For 10 crystals of 5 elements, the following table gives the minimum direct gap and minimum optical phonon frequency. All values were calculated with PBEsol, using the unnamed plane-wave code.

| crystal | structure | minimum direct gap (eV) | min. optical phonon at Γ (cm⁻¹) |
|---|---|---|---|
| NaLiTaNbO6 | R3 | 3.22 | 125.69 |
| CsLiTaNbO6 | R3m | 2.80 | 115.34 |
| Sr4AlGa3Si4H4 | P3m1 | 0.98 | 92.39 |
| Sc3Al3Ga5BN12 | P31m | 2.31 | 87.40 |
| Al2GaInBN5 | R3m | 1.09 | 68.89 |
| Mg3Zn2CdSe3S3 | P31m | 1.74 | 60.93 |
| ZrHfGeSnO8 | I-4 | 3.54 | 47.03 |
| CaZrTiPbO6 | Pmm2 | 3.00 | 42.53 |
| BaNb2Al2Pb3O12 | I4mm | 1.07 | −68.11 |
| SrCaTiPbO6 | I-4 | 1.82 | −136.70 |

The minimum optical phonon frequency ranges from −136.70 cm⁻¹ for SrCaTiPbO6 to 125.69 cm⁻¹ for NaLiTaNbO6. There is no obvious connection here between minimum direct gap and minimum optical phonon frequency. Dividing the table into the 3 crystals that contain lead and those that do not gives mean minimum optical phonon frequency values of −54.09 cm⁻¹ and 85.38 cm⁻¹ respectively. A similar minimum direct gap does not mean a similar minimum optical phonon frequency. For Al2GaInBN5 the values are 1.09 eV and 68.89 cm⁻¹, for BaNb2Al2Pb3O12 they are 1.07 eV and −68.11 cm⁻¹. By convention, imaginary phonon frequencies are printed here as negative numbers. Any such value tells us that the structure is not stable in this form.